Computed ionisation energy, minimum direct gap and electron affinity of films with (11-20) faces

Here 12 films with (11-20) faces are listed with ionisation energy, minimum direct gap and electron affinity. These values were calculated in GPAW 26.7.0 with PBE. Relaxation of the structures was done separately, with PBEsol.

| crystal | crystal structure | film | ionisation energy (eV) | minimum direct gap (eV) | electron affinity (eV) |
|---|---|---|---|---|---|
| ZnSiP2(11-20) | R3m | 7.5 Å | 5.253 | 0.9 | 4.707 |
| MgZn3O4(11-20) | P3m1 | 8.1 Å | 5.881 | 1.7 | 4.187 |
| SiGe2Pb(11-20) | R3m | 4.2 Å | 4.607 | 0.6 | 4.242 |
| Sn2TeSe(11-20) | R-3m | 8.6 Å | 4.489 | 0.6 | 3.932 |
| Al2BiAs(11-20) | P3m1 | 4.2 Å | 4.975 | 1.6 | 3.386 |
| AlIn2Sb2As(11-20) | P3m1 | 4.4 Å | 4.834 | 1.6 | 3.428 |
| AlGaO3(11-20) | R3c | 9.8 Å | 7.102 | 2.2 | 4.870 |
| Al2GaInP4(11-20) | P3m1 | 3.9 Å | 5.690 | 2.2 | 3.607 |
| ZnHgSeS(11-20) | P3m1 | 4.0 Å | 5.836 | 2.3 | 3.531 |
| Al3SbAs2(11-20) | P3m1 | 8.3 Å | 5.099 | 1.1 | 4.230 |
| Cd2HgTe2Se(11-20) | P3m1 | 9.0 Å | 5.197 | 1.1 | 4.053 |
| AlGaInAs3(11-20) | P3m1 | 8.2 Å | 4.981 | 1.4 | 3.844 |

At 7.102 eV, AlGaO3(11-20) has the highest ionisation energy in the table. At the other end stands Sn2TeSe(11-20), with 4.489 eV. Crystals with a larger minimum direct gap mostly have a higher ionisation energy as well. The rule has exceptions. Compare AlIn2Sb2As(11-20) with ZnSiP2(11-20). The minimum direct gap of AlIn2Sb2As(11-20) is larger: 1.6 eV against 0.9 eV. The ionisation energy of AlIn2Sb2As(11-20) is lower: 4.834 eV against 5.253 eV. The 3 crystals that contain gallium have a mean ionisation energy of 5.924 eV. For the others the mean is 5.130 eV.